**Table of ionisation energy, surface energy, mean nearest-neighbour distance and minimum direct gap: films with (100) faces**

This memo covers 9 films with (100) faces. Their ionisation energy, surface energy, mean nearest-neighbour distance and minimum direct gap were calculated with VASP using r2SCAN, and the results are tabulated below.

| crystal | crystal structure | film | ionisation energy (eV) | surface energy (J/m²) | mean nearest-neighbour distance (Å) | minimum direct gap (eV) |
|---|---|---|---|---|---|---|
| ZnSiN2(100) | Pna2_1 | 10.5 Å | 5.6 | 2.15 | 1.7603 | 2.446 |
| Mg2Ge3O8(100) | C2/m | 4.9 Å | 5.4 | 0.97 | 1.8766 | 3.864 |
| Al2InSbAs2(100) | Imm2 | 4.2 Å | 5.4 | 0.54 | 2.4617 | 1.830 |
| In3As2P(100) | Imm2 | 4.3 Å | 5.4 | 0.50 | 2.5331 | 1.987 |
| Hg5TeSe4(100) | I-4m2 | 8.8 Å | 5.4 | 0.16 | 2.6267 | 0.743 |
| Al3Ga2Sb5(100) | Imm2 | 8.7 Å | 5.0 | 0.62 | 2.6517 | 0.971 |
| NaZnSb(100) | P4/nmm | 4.4 Å | 3.5 | 0.40 | 2.7609 | 0.860 |
| AlIn2Sb3(100) | I-4m2 | 6.9 Å | 4.9 | 0.53 | 2.7613 | 0.852 |
| InI(100) | Cmcm | 4.7 Å | 5.6 | 0.12 | 3.2102 | 2.381 |

A larger mean nearest-neighbour distance tends to go with a lower surface energy, although not in every case. This does not hold for every pair. AlIn2Sb3(100) has the larger mean nearest-neighbour distance (2.7613 Å against 2.6267 Å for Hg5TeSe4(100)), yet its surface energy is higher: 0.53 J/m² against 0.16 J/m². The comparison of Al3Ga2Sb5(100) with In3As2P(100) also runs counter to the pattern. The mean nearest-neighbour distance is larger for Al3Ga2Sb5(100) (2.6517 Å against 2.5331 Å), whereas the surface energy of Al3Ga2Sb5(100) is higher (0.62 J/m² against 0.50 J/m²).